**Crystals of space group P3m1: densities of states near the Fermi level**

This entry collects the densities of states near the Fermi level of 13 crystals of space group P3m1. The values are results of MS2 calculations performed with VASP. These calculations start from structures that had been relaxed with PBE. It should be understood that the mean atomic mass follows from the formula and is not a calculated result.

```
crystal      DOS within 0.2 eV of the Fermi level (states/eV per atom)  mean atomic mass (u)
BaHg2TeC                                                         0.058                   136
Si3Ge2Sn2C3                                                      0.078                    50
Al2InBSb4                                                        0.078                    83
AuBiTe2                                                          0.268                   165
ZrNbSnO6                                                         0.288                    44
ZrNbGeO6                                                         0.291                    39
InAu2PdSn                                                        0.315                   147
CuBiTe2                                                          0.327                   132
NbVN2                                                            0.435                    43
Ge2Sn2Pb3C3                                                      0.456                   104
PdPtBiSb                                                         0.549                   158
ZrNbSiO6                                                         0.647                    34
ZrTaNbO6                                                         0.805                    51
```

Of the crystals in the table, ZrTaNbO6 has the highest density of states near the Fermi level, at 0.805 states/eV per atom, and BaHg2TeC the lowest, at 0.058 states/eV per atom. The values of the mean atomic mass and those of the density of states near the Fermi level vary independently of one another, as far as this table shows. The series ZrNbSiO6 0.647 states/eV per atom, ZrNbGeO6 0.291 states/eV per atom, ZrNbSnO6 0.288 states/eV per atom differs in one element only, taken successively down a group, and the density of states near the Fermi level diminishes with each step. A mean density of states near the Fermi level of 0.493 states/eV per atom is found for the 5 crystals that contain niobium, and one of 0.266 states/eV per atom for all other crystals in the table.